## Films that contain zirconium: minimum direct gap and ionisation energy

The following table gives the minimum direct gap and ionisation energy of 8 films that contain zirconium, as calculated with PBE in VASP 6.6.1. The atomic positions and cell shapes were taken from an earlier relaxation with PBEsol.

```
crystal	crystal structure	film	minimum direct gap (eV)	ionisation energy (eV)
ZrHfO4(001)	P2_1/c	5.4 Å	3.58	6.720
ZrHfSe4(100)	I-4m2	5.3 Å	0.94	5.793
ZrSi3O8(010)	Cmmm	9.5 Å	2.31	6.617
ZrSiO4(001)	I4_1/a	10.5 Å	4.29	7.400
ZrS2(001)	P2_1/c	15.6 Å	1.11	5.410
ZrHfSe2O2(010)	–	7 Å, Se at the surface	0.28	4.420
ZrO2(101)	P4_2/nmc	5.9 Å	3.99	6.602
ZrHfS4(010)	P2_1/m	3.8 Å	1.95	6.398
```

Crystals with a larger minimum direct gap generally also had a higher ionisation energy. An exception to this tendency was ZrS2(001): its minimum direct gap was larger than that of ZrHfSe4(100) (1.11 eV against 0.94 eV), yet its ionisation energy was lower (5.410 eV against 5.793 eV). The minimum direct gap ranged from 0.28 eV for ZrHfSe2O2(010) to 4.29 eV for ZrSiO4(001). For the rest of the table the mean minimum direct gap was 1.33 eV, whereas for the 5 crystals that contain oxygen it was 2.89 eV.